Maximum atomic spin moment and layer spacing for a set of sheets that contain titanium

Table contents: maximum atomic spin moment and layer spacing of 7 sheets that contain titanium, from PBE+D3(BJ) calculations performed with the unnamed code.

| crystal | form | max. spin moment of an atom (μB) | layer spacing (Å) |
|---|---|---|---|
| TiCrI6 | 3 layers | 3.07 | 6.5104 |
| TiVTe4 | 2 layers | 1.19 | 6.4480 |
| MgTiP2S6 | 2 layers | 1.10 | 6.2933 |
| TiBr3 | 2 layers | 0.81 | 6.2140 |
| Ti2Br3Cl3 | 2 layers | 0.78 | 6.0493 |
| TiCl3 | 3 layers | 0.76 | 5.8864 |
| TiVSnS6 | 2 layers | 0.74 | 5.5651 |

The layer spacing of TiCrI6, 6.5104 Å, is the maximum of the set. The minimum, 5.5651 Å, belongs to TiVSnS6. The ranking by layer spacing coincides with the ranking by maximum atomic spin moment without exception.